# Table of point defects in crystals that contain lithium with maximum gap near the Fermi level and maximum atomic spin moment

The table lists maximum gap near the Fermi level and maximum atomic spin moment for 6 point defects in crystals that contain lithium. We compute all values with PBEsol0 in VASP 6.6.1. We take structures that were relaxed beforehand with PBE, not with the method of these calculations.

```
crystal    crystal structure                        defect  max. gap near the Fermi level (eV)  max. spin moment of an atom (μB)
LiH                rock salt    Co-doped, cell of 54 atoms                                2.89                              1.72
LiScBi2O7                 C2                       14.3% N                                2.51                              0.83
Li4SeS                  R-3m     P-doped, cell of 24 atoms                                2.05                              0.32
LiMgVO4                 Cmcm     P-doped, cell of 28 atoms                                1.52                              0.39
KNaLi2Se2               P4mm    Sb-doped, cell of 24 atoms                                1.40                              0.34
Li3Bi                  Fm-3m  Bi vacancy, cell of 31 atoms                                0.35                              0.02
```

The maximum gap near the Fermi level spans from 0.35 eV for the Bi vacancy in Li3Bi to 2.89 eV for Co-doped LiH. We see a general tendency for a larger maximum atomic spin moment to go with a larger maximum gap near the Fermi level. P-doped LiMgVO4 and P-doped Li4SeS do not fit the tendency. With the larger maximum atomic spin moment (0.39 μB against 0.32 μB), P-doped LiMgVO4 still has the smaller maximum gap near the Fermi level (1.52 eV against 2.05 eV).